We calculated volume per atom and net spin moment per atom for 10 crystals that contain oxygen. The method was AM05, and the program was SIESTA.

| crystal | structure | volume per atom (Å³) | net moment per atom (μB) |
|---|---|---|---|
| SrMnNO2 | P4/mmm | 11.043 | 0.370 |
| NaFeO2 | C2/m | 10.534 | 0.000 |
| V2MnCdO7 | C2 | 13.017 | 0.455 |
| Ti2FeRuO6 | R3 | 10.159 | 0.400 |
| TiRuWMoO8 | Pm | 10.773 | 0.000 |
| VO2 | rutile | 9.632 | 0.326 |
| BaSrNiMoO6 | F-43m | 12.453 | 0.200 |
| TiBO3 | R-3c | 9.234 | 0.200 |
| TaVO4 | P-4m2 | 9.827 | 0.332 |
| K2LiOs2O6 | R-3 | 13.843 | 0.087 |

The mean net spin moment per atom is 0.371 μB among the 3 crystals that contain vanadium. It is 0.180 μB among the others. In these data, the net spin moment per atom does not follow the volume per atom in any clear way.